Results for crystals of space group P3m1, effective hole mass, effective electron mass and band gap

Here are the calculated effective hole mass, effective electron mass and band gap for 11 crystals of space group P3m1, obtained with PBEsol in VASP. The crystal structures had been relaxed with PBE before these calculations. Unlike the other columns, the mean atomic mass follows directly from the formula.

```
crystal       mean atomic mass (u)  hole mass (mₑ)  electron mass (mₑ)  band gap (eV)
LaSc2AlO6                     35.2            1.35                 1.9            3.0
Si4SnC5                       29.1            0.59                 0.3            0.8
Mg2ZnCd3Se5S                  73.2            0.31                 0.1            0.8
MgZn5Pb2Te8                  111.7            0.51                 0.6            0.8
MgZn2Se3                      65.3            0.32                 0.1            1.3
MgPbSeS                       85.6            3.24                 0.7            1.1
CdZnS2                        60.5            0.37                 0.1            1.2
MgZnCdTe3                     97.5            0.21                 0.1            0.9
GaInB2N4                      32.8            0.68                 0.3            0.9
MgZn5Sn2Te8                  100.6            0.46                 0.6            0.6
YAl3B2N6                      23.0            0.76                 1.5            2.3
```

There is a tendency for the effective hole mass to be larger in crystals whose effective electron mass is larger. An exception is MgZn5Pb2Te8: its effective electron mass is larger than that of GaInB2N4 (0.6 mₑ against 0.3 mₑ), yet its effective hole mass is smaller (0.51 mₑ against 0.68 mₑ). A further exception is MgZn5Sn2Te8 compared with Si4SnC5. MgZn5Sn2Te8 has the larger effective electron mass (0.6 mₑ versus 0.3 mₑ), while its effective hole mass of 0.46 mₑ is smaller than that of Si4SnC5, which is 0.59 mₑ. The band gaps from PBEsol are usually smaller than measured band gaps. Some of these crystals exist only on paper, and calculations like these do not tell whether all of them can be made.